# Calculated volume per atom, band gap and density of crystals that contain nitrogen

For 15 crystals that contain nitrogen, the volume per atom, band gap and density were calculated with PBE+D3(BJ) in the unnamed plane-wave code. The values are given below. The column of mean atomic mass was obtained from the formula alone.

```
crystal	structure	volume per atom (Å³)	mean atomic mass (u)	band gap (eV)	density (g/cm³)
Ta3N4	P-3m1	11.94	86	0.00	11.9
PN	CsCl type	9.23	22	0.00	4.0
CdH4C4N2Cl2	C2/m	12.93	20	2.55	2.6
H3C2N	Cmc2_1	10.00	7	6.43	1.1
CdH4C4N2Cl2	P-1	14.19	20	2.05	2.4
AlN	zinc blende	10.45	20	3.32	3.3
B12N11	Cm	9.11	12	0.00	2.2
TaN	WC type	10.70	97	0.00	15.1
AlN	P6_3/mmc	9.72	20	3.44	3.5
Ge3N4	P6_3/m	12.52	39	2.01	5.2
W2N	P4/mmm	12.18	127	0.00	17.4
VN2	I4/mcm	7.49	26	0.00	5.8
C3N	P2/m	5.91	13	1.85	3.5
H7C2SN	Cc	9.42	7	3.73	1.2
ZrN2	CdI2 type	12.88	40	0.00	5.1
```

A higher density tends to go with a smaller band gap, though not in every case. Against the tendency, the band gap of Ge3N4 is larger than that of B12N11 (2.01 eV against 0.00 eV), although Ge3N4 has the higher density (5.2 g/cm³ against 2.2 g/cm³). Mean band gap: 3.69 eV for the 4 crystals that contain hydrogen, 0.97 eV for all others.